I've put the volume per atom, density and lattice thermal conductivity at 300 K of 9 crystals that contain yttrium into the table below. The figures come from PET-MAD-S 1.6 calculations run in UPET. The mean atomic mass isn't a calculated result, of course: it follows directly from the formula.

```
crystal	structure	mean atomic mass (u)	volume per atom (Å³)	density (g/cm³)	lattice thermal conductivity at 300 K (W/(m K))
YNiBi	half-Heusler	118.86	22.41	8.8	6
YTaO4	P2/c	55.64	12.25	7.5	7
YNiSb	half-Heusler	89.79	21.11	7.1	7
YScInN3	P3m1	48.45	12.81	6.3	9
YGaN2	P-4m2	46.66	14.56	5.3	30
YAl2N3	P-3m1	30.82	10.32	5.0	8
YAl2InN4	I-4	39.21	13.26	4.9	21
NaYSe2	R-3m	67.46	25.57	4.4	5
Y2Si2O7	C2/m	31.45	13.04	4.0	10
```

The table suggests that the lattice thermal conductivity at 300 K tends to be lower in crystals whose mean atomic mass is higher, at least as a rule. Take YGaN2 and YAl2N3, which do not fit: the mean atomic mass of YGaN2 is higher (46.66 u, against 30.82 u for YAl2N3), whilst its lattice thermal conductivity at 300 K is higher (30 W/(m K), against 8 W/(m K)).

Averaged over the 4 crystals that contain nitrogen, the lattice thermal conductivity at 300 K is 17 W/(m K). For the others it is 7 W/(m K). Of all the crystals here, YGaN2 has the highest lattice thermal conductivity at 300 K (30 W/(m K)) and NaYSe2 the lowest (5 W/(m K)).